## A comparison of point defects in crystals that contain platinum by maximum shift of a host atom and defect formation energy

For this report I calculated the maximum shift of a host atom and defect formation energy of 9 point defects in crystals that contain platinum with PBEsol, using VASP 6.6.1, and the results are collected in the table.

```
crystal      crystal structure                                             defect  max. shift of a host atom (Å)  defect formation energy (eV)
BaSrPt2As2               P-3m1                       Pt vacancy, cell of 23 atoms                           0.05                           1.1
Pt3Pb               Cu3Au type                   O interstitial, cell of 33 atoms                           0.33                           1.3
Rb2PtCl6                 Fm-3m                       Pt vacancy, cell of 35 atoms                           0.78                           5.5
PdPtSi2                 P2_1/m                       Pt vacancy, cell of 31 atoms                           0.22                           2.4
Mg2AgPt                 P4/mmm                       Pt vacancy, cell of 31 atoms                           0.08                           1.8
Pd5PtSi3                  Amm2  Si-on-Pd antisite (site 2 of 3), cell of 27 atoms                           0.24                           2.5
PtRh                      R-3m                Rh-on-Pt antisite, cell of 32 atoms                           0.02                          -0.1
Al5Co2Cu2Pt               P4mm         Al vacancy (site 1 of 5), cell of 39 atoms                           0.21                           2.2
Pt                         fcc                   H interstitial, cell of 28 atoms                           0.04                           0.5
```

When I compared the defect formation energy with the maximum shift of a host atom, a higher defect formation energy was most of the time linked to a larger maximum shift of a host atom. For the Pt vacancy in PdPtSi2 and the O interstitial in Pt3Pb, the relation is reversed. The defect formation energy of the Pt vacancy in PdPtSi2 is higher (2.4 eV against 1.3 eV), but its maximum shift of a host atom is smaller (0.22 Å against 0.33 Å). I found the largest maximum shift of a host atom for the Pt vacancy in Rb2PtCl6, at 0.78 Å, while the smallest belongs to the Rh-on-Pt antisite in PtRh, at 0.02 Å.